We calculated the volume per atom and minimum optical phonon frequency of 9 crystals that contain oxygen with SevenNet-0 in SevenNet 0.13.0. The table collects the results. Unlike the other columns, the mean atomic mass follows directly from the formula.

| crystal | structure | volume per atom (Å³) | min. optical phonon at Γ (cm⁻¹) | mean atomic mass (u) |
|---|---|---|---|---|
| Ti3WO8 | C222 | 12.3 | 67 | 38.0 |
| LiScBi2O7 | C2 | 14.1 | 46 | 52.9 |
| HfSi2GeO8 | I-4m2 | 10.4 | -118 | 36.3 |
| HfPb4O6 | R-3c | 16.7 | -92 | 100.3 |
| HfGeO3 | cubic perovskite | 13.7 | -295 | 59.8 |
| ZrTaPb2O6 | P4/mmm | 14.3 | -110 | 78.3 |
| Ta3RuO8 | R-3 | 10.8 | -74 | 64.3 |
| HfTiSO | P3m1 | 13.7 | 116 | 68.6 |
| HfTiCd2O6 | I4/m | 12.2 | -178 | 54.7 |

HfTiSO has the highest minimum optical phonon frequency in the table (116 cm⁻¹), and HfGeO3 has the lowest minimum optical phonon frequency (-295 cm⁻¹). The data show no clear connection between the minimum optical phonon frequency and the volume per atom.

Where a frequency is negative, it stands for an imaginary mode, and the structure is then not stable in this form.